We calculated the mean nearest-neighbour distance and density of 10 crystals of space group P2_1 with PET-MAD-S 1.6+D3(BJ), using UPET, and collect the results in the table below. The mean atomic mass is included for reference and is fixed by the formula, independent of the calculations.

| crystal | mean atomic mass (u) | mean nearest-neighbour distance (Å) | density (g/cm³) |
|---|---|---|---|
| Ru2SiGe | 75.71 | 2.40 | 9.32 |
| GaRu2P | 75.71 | 2.31 | 9.24 |
| Co2SiGe | 54.65 | 2.30 | 8.25 |
| Rb2B2SeS5 | 43.18 | 2.22 | 3.10 |
| HfWO4 | 71.05 | 2.03 | 10.96 |
| YTaO4 | 55.64 | 2.03 | 7.84 |
| ZrTiO4 | 33.85 | 1.98 | 5.30 |
| ScAlInN3 | 38.13 | 1.97 | 4.83 |
| ZrSiO4 | 30.55 | 1.78 | 5.10 |
| CuH4C5SN3 | 14.41 | 1.23 | 2.10 |

With a mean nearest-neighbour distance of 2.40 Å, Ru2SiGe stands at the upper end of the range, while CuH4C5SN3, at 1.23 Å, marks the lower end. The mean nearest-neighbour distance and the mean atomic mass are positively correlated: where the mean nearest-neighbour distance is larger, the mean atomic mass is usually higher too. Comparing Co2SiGe and HfWO4 shows a deviation from this behaviour, since Co2SiGe combines a larger mean nearest-neighbour distance (2.30 Å against 2.03 Å) with a mean atomic mass that is lower (54.65 u against 71.05 u).